The table below lists the band gap and electron affinity of 12 films that contain sulfur, all calculated with PBE0@PBE in GPAW 26.7.0. The crystal structures were relaxed with r2SCAN beforehand.

```
crystal         crystal structure    film  band gap (eV)  electron affinity (eV)
La2SO2(10-11)               P-3m1   6.2 Å            5.1                     0.7
CaSO4(100)                   Cmcm   7.0 Å            8.2                     0.9
CsCSN(100)                   Pnma   4.0 Å            5.9                     1.1
Zn2BeSeS2(010)               Imm2  22.2 Å            4.4                     2.5
Pb3Se2S(010)                 Immm   6.0 Å            2.7                     2.5
Ag3PS4(100)                Pmn2_1   3.8 Å            3.5                     2.9
ZnS(110)              zinc blende  11.4 Å            4.3                     3.0
MgCdSeS(11-20)               P3m1  10.4 Å            3.5                     3.3
Ga2SeS(110)                Pmn2_1  10.4 Å            2.9                     3.5
Cd4PbS5(010)                 C2/m   7.8 Å            2.3                     3.6
PbSbS2Br(100)                C2/m   6.8 Å            1.9                     4.2
HfSnS4(110)                  Imma  10.4 Å            2.7                     4.5
```

There is a rough inverse trend. A larger band gap usually comes with a smaller electron affinity. Compare MgCdSeS(11-20) and Pb3Se2S(010): MgCdSeS(11-20) has a band gap of 3.5 eV and Pb3Se2S(010) one of 2.7 eV, so MgCdSeS(11-20) has the larger band gap. Its electron affinity is larger, though: 3.3 eV for MgCdSeS(11-20), 2.5 eV for Pb3Se2S(010).